### Crystals of space group P-3m1 that contain nitrogen: formation energy and lattice parameter a

The table lists formation energy and lattice parameter a for 7 crystals of space group P-3m1 that contain nitrogen. All values were calculated with PW91 in SIESTA 5.4.2.

| crystal | formation energy (eV/atom) | a (Å) |
|---|---|---|
| Li2MnN2 | −0.67 | 3.028 |
| Hf4Mo2CN5 | −1.18 | 3.082 |
| Sc2InN3 | −1.40 | 3.257 |
| Hf4Ta2CN5 | −1.54 | 3.114 |
| Hf4Nb2CN5 | −1.55 | 3.119 |
| Hf4Ti2CN5 | −1.69 | 3.115 |
| YSc2N3 | −2.09 | 3.290 |

A larger lattice parameter a mostly goes with a lower formation energy here. The trend is not followed by Sc2InN3 and Hf4Ti2CN5. The lattice parameter a of Sc2InN3 is larger (3.257 Å, against 3.115 Å for Hf4Ti2CN5), while the formation energy of Sc2InN3, at −1.40 eV/atom, is higher than the −1.69 eV/atom of Hf4Ti2CN5.